# Shear modulus, bulk modulus, maximum atomic spin moment and lattice parameter c in a set of crystals of space group C2/m that contain fluorine

The table below lists shear modulus, bulk modulus, maximum atomic spin moment and lattice parameter c for 6 crystals of space group C2/m that contain fluorine, all calculated with PBE in the unnamed plane-wave code.

| crystal | shear modulus (GPa) | bulk modulus (GPa) | max. spin moment of an atom (μB) | c (Å) |
|---|---|---|---|---|
| Na2MnFeF6 | 19.0 | 53.8 | 4.2 | 7.606 |
| Na2FeCoF6 | 22.0 | 56.9 | 3.5 | 7.547 |
| K2MgMnF6 | 26.3 | 51.8 | 4.2 | 7.893 |
| K2MgFeF6 | 26.7 | 53.1 | 3.4 | 7.767 |
| MnGa2FeF10 | 33.3 | 87.8 | 4.1 | 10.070 |
| MnAl2FeF10 | 41.1 | 96.2 | 4.1 | 9.888 |

The largest lattice parameter c in the table belongs to MnGa2FeF10 at 10.070 Å, and the smallest to Na2FeCoF6 at 7.547 Å. By and large, the lattice parameter c is larger for crystals whose shear modulus is higher. Not every crystal follows the trend. For Na2FeCoF6 the shear modulus is 22.0 GPa, higher than the 19.0 GPa of Na2MnFeF6, and still its lattice parameter c (7.547 Å) is smaller than that of Na2MnFeF6 (7.606 Å).

Calculations like these do not show whether all of these crystals can actually be made, and some exist only on paper.